Each of the 7 films with (001) faces that contain iron in the table was calculated with PET-OMat-S in UPET, and the table gives the resulting surface energy and mean nearest-neighbour distance.

| crystal | crystal structure | film | surface energy (J/m²) | mean nearest-neighbour distance (Å) |
|---|---|---|---|---|
| Mn2Fe3(001) | Immm | 18.8 Å | 2.728 | 2.4565 |
| Fe(001) | fcc | 8.5 Å | 2.595 | 2.4441 |
| FeCo2Pd2(001) | C2/m | 10.4 Å | 1.797 | 2.4374 |
| Fe2CoNi(001) | Cmcm | 8.1 Å | 2.056 | 2.4072 |
| CeFeNiSi(001) | Cmcm | 8.0 Å | 1.637 | 2.3979 |
| FePdSi2(001) | P2_1 | 14.0 Å | 1.512 | 2.3438 |
| FeSe2(001) | Pa-3 | 8.6 Å | 0.787 | 2.3293 |

The mean nearest-neighbour distance ranges from 2.3293 Å for FeSe2(001) to 2.4565 Å for Mn2Fe3(001). Crystals with a larger mean nearest-neighbour distance tend to have a higher surface energy as well, though not in every case. The comparison of FeCo2Pd2(001) with Fe2CoNi(001) runs against the tendency: the mean nearest-neighbour distance of FeCo2Pd2(001) is larger (2.4374 Å against 2.4072 Å), whereas its surface energy is lower (1.797 J/m² against 2.056 J/m²).